## Worked example: transverse speed of sound and longitudinal speed of sound for crystals that contain niobium

Below are 9 crystals that contain niobium. Their transverse speed of sound and longitudinal speed of sound were computed at the MACE-MPA-0 level with MACE 0.3.16. A calculation like this cannot settle whether a crystal can be made. Several of the crystals here exist only on paper.

\begin{tabular}{lrr}
\hline
crystal & transverse speed of sound (km/s) & longitudinal speed of sound (km/s) \\
\hline
Nb2Co3Pt3 (P-4m2) & 2.869 & 5.4 \\
ScNbC2 (P4/mmm) & 5.266 & 8.8 \\
NbVC2 (P-6m2) & 4.116 & 8.4 \\
Ba3ZrNb2O9 (P4/mmm) & 3.470 & 6.4 \\
LaYNb2O8 (C2) & 2.938 & 5.8 \\
NbRu3 (Cu3Au type) & 3.002 & 5.9 \\
HfNbWC3 (P3m1) & 3.782 & 6.8 \\
Li4Ta3NbO12 (R3) & 3.420 & 5.7 \\
Zr2Ta5NbSi4 (Cmm2) & 3.093 & 5.6 \\
\hline
\end{tabular}

Compare any two crystals in the table. In most cases, the one with the higher longitudinal speed of sound also has the higher transverse speed of sound. An exception to the trend: LaYNb2O8 has a higher longitudinal speed of sound than Zr2Ta5NbSi4 (5.8 km/s against 5.6 km/s), but a lower transverse speed of sound (2.938 km/s against 3.093 km/s). Of all the crystals, ScNbC2 has the highest transverse speed of sound, with 5.266 km/s. At the other end stands Nb2Co3Pt3, with 2.869 km/s. Consider only the 3 crystals that contain carbon. Their mean transverse speed of sound comes to 4.388 km/s. The remaining crystals give a mean of 3.132 km/s.